For 7 point defects in crystals that contain tungsten, distance to the site's neighbours, density of states near the Fermi level and change in volume per atom were calculated with LDA, using VASP. The results are tabulated below.

| crystal | crystal structure | defect | mean distance to neighbours (Å) | DOS within 0.4 eV of the Fermi level (states/eV per atom) | change in volume (%) |
|---|---|---|---|---|---|
| WMoB4 | R3m | 6.25% C | 1.6797 | 0.3 | -0.67 |
| TiWN | Cm | 16.7% Zr | 2.1687 | 0.4 | 2.43 |
| HfWN | P31m | B-doped, cell of 27 atoms | 2.1799 | 0.3 | 1.14 |
| WMoN2 | P3m1 | 25% O | 2.2722 | 0.5 | 1.52 |
| W | bcc | Pt-doped, cell of 32 atoms | 2.7562 | 0.5 | -0.05 |
| Nb2W2Mo | I4/mmm | 10% Hf | 2.7910 | 0.5 | 0.51 |
| AlW3C2 | P6_3/mmc | 16.7% In | 2.9592 | 0.6 | 0.96 |

Distance to the site's neighbours and density of states near the Fermi level tend to rise together: where distance to the site's neighbours is larger, density of states near the Fermi level is usually higher. An exception: B-doped HfWN has a larger distance to the site's neighbours than TiWN with 16.7% Zr (2.1799 Å, 2.1687 Å), while its density of states near the Fermi level of 0.3 states/eV per atom is lower than the 0.4 states/eV per atom of TiWN with 16.7% Zr. At the top of the distance to the site's neighbours range is AlW3C2 with 16.7% In with 2.9592 Å. At the bottom is WMoB4 with 6.25% C with 1.6797 Å.